Calculated density and density of states near the Fermi level for crystals of space group Fm-3m

All values in this table were calculated with PBEsol, using ABINIT 10.8.3. It covers the density and density of states near the Fermi level of 13 crystals of space group Fm-3m.

| crystal | density (g/cm³) | DOS within 0.2 eV of the Fermi level (states/eV per atom) |
|---|---|---|
| Ni3Pd | 10.04 | 1.6 |
| V3W | 10.27 | 1.4 |
| Cs2WCl6 | 4.14 | 1.3 |
| Cs3Rb | 1.98 | 1.1 |
| Sc6Al2O | 3.37 | 0.9 |
| GaFe3 | 8.66 | 0.8 |
| Y6Al2O | 4.75 | 0.8 |
| NbMo3 | 10.00 | 0.5 |
| K2ZrRuO6 | 4.82 | 0.5 |
| Cs2TeBrF6 | 3.96 | 0.4 |
| Rb2TeBrF6 | 3.43 | 0.4 |
| Cu7Au | 10.99 | 0.3 |
| Cu7Pd | 9.71 | 0.3 |

The density ranged from 1.98 g/cm³ for Cs3Rb to 10.99 g/cm³ for Cu7Au. The density of states near the Fermi level did not follow the density in any evident way. Similar density did not mean similar density of states near the Fermi level here: Ni3Pd and NbMo3 had 10.04 g/cm³ and 10.00 g/cm³, but 1.6 states/eV per atom and 0.5 states/eV per atom.